A table of calculated maximum shift of a host atom, defect formation energy and outward shift of the neighbours for point defects in crystals that contain germanium

We calculated the maximum shift of a host atom, defect formation energy and outward shift of the neighbours of 9 point defects in crystals that contain germanium with PET-OMAD-S, using UPET, and collected the results in the table below.

| crystal | crystal structure | defect | max. shift of a host atom (Å) | defect formation energy (eV) | mean outward shift of neighbours (Å) |
|---|---|---|---|---|---|
| Si7Ge4Sn | Cm | Sn-on-Si antisite (site 1 of 7), cell of 24 atoms | 0.211 | 0.45 | 0.151 |
| Pt8Si5Ge3 | Cm | Ge-on-Pt antisite (site 5 of 6), cell of 32 atoms | 0.223 | 2.60 | 0.057 |
| Si3Ge5Sn2 | Imm2 | Ge-on-Si antisite (site 1 of 2), cell of 30 atoms | 0.045 | -0.05 | 0.043 |
| Ge6Te3SeS2 | P1 | S vacancy (site 1 of 2), cell of 23 atoms | 0.875 | 2.07 | -0.080 |
| Si3GeSn2 | P3m1 | Ge-on-Si antisite (next to 3 Si and 1 Sn), cell of 24 atoms | 0.043 | -0.12 | 0.037 |
| Ge9Sn | R3m | Ge vacancy (site 4 of 9), cell of 29 atoms | 0.847 | 2.29 | -0.420 |
| Ge3Sn | P6_3mc | Ge vacancy (next to 1 Ge and 3 Sn), cell of 31 atoms | 0.436 | 1.28 | -0.425 |
| Si2GeC | P6_3mc | Ge-on-Si antisite (4-fold site), cell of 32 atoms | 0.064 | 0.54 | 0.046 |
| Si4Ge3 | Cm | Si-on-Ge antisite (site 1 of 6), cell of 28 atoms | 0.040 | 0.02 | -0.036 |

The defect formation energy tended to rise with the maximum shift of a host atom. Against this tendency, the maximum shift of a host atom of the S vacancy in Ge6Te3SeS2 (0.875 Å) exceeded that of the Ge-on-Pt antisite in Pt8Si5Ge3 (0.223 Å), while the defect formation energy of the S vacancy in Ge6Te3SeS2, at 2.07 eV, was lower than that of the Ge-on-Pt antisite in Pt8Si5Ge3, at 2.60 eV. The calculations placed the Ge-on-Pt antisite in Pt8Si5Ge3 at the top of the range in defect formation energy, with 2.60 eV, and the Ge-on-Si antisite in Si3GeSn2 at the bottom, with -0.12 eV. Grouping the crystals showed a mean defect formation energy of 0.57 eV for the 6 that contain silicon, against 1.88 eV for all others. Only neutral defects were considered, with energies referenced to atoms exchanged with the pure elements.